The table below lists the density of states near the Fermi level and net spin moment per atom of 10 crystals that contain vanadium, all calculated with PBE in SIESTA. The geometries came from an earlier relaxation with PBEsol.

| crystal | structure | DOS within 0.2 eV of the Fermi level (states/eV per atom) | net moment per atom (μB) |
|---|---|---|---|
| VSi4C5 | P3m1 | 0.2 | 0.1 |
| SrVO3 | cubic perovskite | 0.3 | 0.0 |
| HfVO4 | R-3m | 0.5 | 0.2 |
| VNiAs2 | Pmn2_1 | 0.5 | 0.2 |
| TaNb2VN4 | P4/mmm | 0.5 | 0.1 |
| VInTl2F6 | Fm-3m | 0.7 | 0.2 |
| Rb2KVF6 | Fm-3m | 0.8 | 0.2 |
| VNiP | half-Heusler | 0.8 | 0.6 |
| VMnB | Fmmm | 0.9 | 0.2 |
| Sc2V | P-6m2 | 1.0 | 0.3 |

The density of states near the Fermi level ranged from 0.2 states/eV per atom for VSi4C5 to 1.0 states/eV per atom for Sc2V, so these two crystals had the lowest and the highest density of states near the Fermi level in the set. Crystals with a higher density of states near the Fermi level mostly had a larger net spin moment per atom as well. Comparing VMnB with VNiP went against the tendency: the density of states near the Fermi level of VMnB was higher (0.9 states/eV per atom against 0.8 states/eV per atom), yet its net spin moment per atom was smaller (0.2 μB against 0.6 μB).